## Table of distance to the site's neighbours, substitution energy and change in volume per atom across indium-doped crystals

For 15 indium-doped crystals we calculated the distance to the site's neighbours, substitution energy and change in volume per atom with PET-MAD-S 1.6, using UPET. The results are collected in the table below.

| crystal | crystal structure | defect | mean distance to neighbours (Å) | substitution energy (eV) | change in volume (%) |
|---|---|---|---|---|---|
| CdPbS2 | R-3m | In-doped, cell of 28 atoms | 2.7301 | 0.173 | -1.40 |
| AlCo | CsCl type | In-doped, cell of 32 atoms | 2.5215 | 2.206 | 2.34 |
| ZnAl2O4 | spinel | In-doped, cell of 28 atoms | 2.1202 | 4.582 | 4.10 |
| AlRu | CsCl type | In-doped, cell of 32 atoms | 2.7524 | 1.028 | 1.99 |
| Al3Ag | C2/m | In-doped, cell of 36 atoms | 2.9011 | 0.458 | 1.00 |
| GaPt6Sn | P4/mmm | In-doped, cell of 32 atoms | 2.8443 | -0.248 | -0.01 |
| Si3Ge3SnC | Pmm2 | In-doped, cell of 32 atoms | 2.5998 | -0.053 | -0.80 |
| Al3GaP2N2 | P3m1 | In-doped, cell of 32 atoms | 2.2047 | 0.489 | 1.96 |
| CaBe2Ge2 | P4/nmm | In-doped, cell of 30 atoms | 2.5191 | 0.472 | 1.54 |
| SiGeSn | P3m1 | In-doped, cell of 24 atoms | 2.6823 | 0.644 | 1.64 |
| AlGa3O6 | R3 | In-doped, cell of 40 atoms | 2.1230 | 4.297 | 2.96 |
| Hf2SnC | P6_3/mmc | In-doped, cell of 32 atoms | 3.2146 | 0.066 | 0.28 |
| CdS | wurtzite | In-doped, cell of 36 atoms | 2.4993 | 0.226 | 0.06 |
| Li2CdAu | Heusler | In-doped, cell of 32 atoms | 2.7607 | -0.132 | 0.27 |
| SiGe3 | P-4m2 | In-doped, cell of 32 atoms | 2.5747 | 0.335 | 1.91 |

The highest substitution energy in the table belongs to In-doped ZnAl2O4, and the lowest substitution energy belongs to In-doped GaPt6Sn. The table shows a positive tendency between substitution energy and change in volume per atom. A higher substitution energy mostly comes with a larger change in volume per atom. In-doped CdPbS2 and In-doped Li2CdAu go against this tendency. The substitution energy of In-doped CdPbS2 (0.173 eV) is higher than that of In-doped Li2CdAu (-0.132 eV), yet its change in volume per atom (-1.40 %) is smaller than the change in volume per atom of In-doped Li2CdAu (0.27 %). Averaged over the 6 crystals that contain aluminium, the substitution energy is 2.177 eV, compared with 0.165 eV for the remaining crystals. Each defect is taken as neutral, and its energy is given for exchange of atoms with the pure elements.